## Computed maximum shift of a host atom, defect formation energy and outward shift of the neighbours of nitrogen vacancies

For 7 nitrogen vacancies, the table gives the maximum shift of a host atom, defect formation energy and outward shift of the neighbours that UPET 0.3.1 yields at the PET-OMAD-S level.

| crystal | crystal structure | defect | max. shift of a host atom (Å) | defect formation energy (eV) | mean outward shift of neighbours (Å) |
|---|---|---|---|---|---|
| YSc5N6 | C2/m | N vacancy (next to 5 Sc and 1 Y), cell of 35 atoms | 0.1 | 3.695 | 0.087 |
| Zr3Hf2N5 | R-3m | N vacancy (next to 6 Hf), cell of 29 atoms | 0.0 | 3.498 | 0.024 |
| HfN | NiAs type | N vacancy, cell of 35 atoms | 0.0 | 3.390 | 0.031 |
| HfTi3C2N2 | Pmmm | N vacancy (next to 2 Hf and 4 Ti), cell of 31 atoms | 0.1 | 3.346 | 0.073 |
| Ti2CN | R-3m | N vacancy, cell of 27 atoms | 0.1 | 3.188 | 0.073 |
| TaNbN2 | P-3m1 | N vacancy, cell of 35 atoms | 0.0 | 3.141 | 0.024 |
| TiN | rock salt | N vacancy, cell of 31 atoms | 0.1 | 2.830 | 0.065 |

For the 3 crystals that contain titanium, the mean outward shift of the neighbours is 0.070 Å, while the remaining crystals average 0.041 Å. Where the outward shift of the neighbours is larger, the maximum shift of a host atom is usually larger too. The defects are neutral, and their energies refer to atoms exchanged with the pure elements.